**Density and volume per atom of crystals of space group P3m1**

We ran SevenNet-0 calculations in SevenNet for 12 crystals of space group P3m1 and report their density and volume per atom in the following table. The mean atomic mass is listed for reference and follows from the formula, not from any calculation.

```
crystal,mean atomic mass (u),density (g/cm³),volume per atom (Å³)
Mg3MnZn2O6,29.6,3.9,12.63
MgZnSe2,61.9,4.1,25.32
Zn2CdSeS2,64.4,4.6,23.16
MoSi2C3,31.4,4.7,11.13
MgCdO2,42.2,4.8,14.58
Ga3SbAsP,72.8,4.9,24.48
Ti2NbAlC2,39.9,5.0,13.14
Al3Ga2In3N8,42.3,5.5,12.85
CdHg3S4,105.3,6.5,26.93
Ga3Bi2As,117.0,6.5,29.83
InAgAu2Sn,147.1,10.8,22.52
Cu3Pt2Ir,128.8,15.4,13.91
```

The density and the mean atomic mass broadly follow each other in this table: where one is higher, the other is mostly higher. Compare Ti2NbAlC2 and Zn2CdSeS2: Ti2NbAlC2 has a higher density, 5.0 g/cm³ against 4.6 g/cm³, and still its mean atomic mass of 39.9 u is lower than the 64.4 u of Zn2CdSeS2. Zn2CdSeS2 ends up less dense than Ti2NbAlC2 despite its heavier atoms. Each atom of Zn2CdSeS2 occupies 23.16 Å³, against 13.14 Å³ for Ti2NbAlC2, and because density is mean atomic mass over volume per atom, that difference in volume decides the comparison. Not every crystal here is known to be makeable. Calculations of this kind cannot show that, and some of these crystals exist only on paper.